Given: the mean nearest-neighbour distance, formation energy and density of 18 crystals of three elements, as calculated with r2SCAN in VASP.

| crystal | structure | mean nearest-neighbour distance (Å) | formation energy (eV/atom) | density (g/cm³) |
|---|---|---|---|---|
| Al5InAs6 | Pm | 2.464 | -0.58 | 4.082 |
| ZrTi3Si4 | Pmmm | 2.686 | -0.51 | 4.705 |
| InIrP | half-Heusler | 2.628 | -0.04 | 10.048 |
| ZrHfO4 | R-3m | 2.183 | -3.80 | 8.541 |
| Al5GaSb6 | Pmm2 | 2.671 | -0.25 | 4.395 |
| NbW3Si8 | Immm | 2.622 | -0.34 | 8.787 |
| LaOF | R-3m | 2.464 | -4.22 | 6.061 |
| BaZrSe3 | P6_3/mmc | 2.868 | -1.88 | 5.335 |
| Sn8Se5S3 | C2/m | 2.943 | -0.40 | 5.714 |
| NiAg2Sn | P4/nmm | 2.712 | 0.02 | 9.818 |
| MgTiS3 | Cm | 2.385 | -1.46 | 2.795 |
| Al4SbAs3 | Pm-3m | 2.699 | -0.13 | 4.799 |
| Zn3PbSe4 | Pm-3m | 2.786 | -0.42 | 6.906 |
| Ti2CN | Cm | 2.126 | -1.55 | 5.141 |
| RbTlCl3 | Fm-3m | 2.901 | -1.48 | 3.850 |
| Zn3PbTe4 | P-43m | 2.744 | -0.40 | 5.743 |
| TaWO4 | Pmn2_1 | 1.983 | -2.40 | 10.364 |
| Ba3CaBr8 | Pm-3m | 3.209 | -2.57 | 4.157 |

The highest formation energy belongs to NiAg2Sn, at 0.02 eV/atom, and the lowest formation energy to LaOF, at -4.22 eV/atom. No clear link between formation energy and mean nearest-neighbour distance appears in these data. Compare MgTiS3 (formation energy -1.46 eV/atom, mean nearest-neighbour distance 2.385 Å) with RbTlCl3 (formation energy -1.48 eV/atom, mean nearest-neighbour distance 2.901 Å): close in formation energy, clearly apart in mean nearest-neighbour distance. Averaged over the 3 crystals that contain oxygen, the formation energy is -3.47 eV/atom, against -0.80 eV/atom for the others.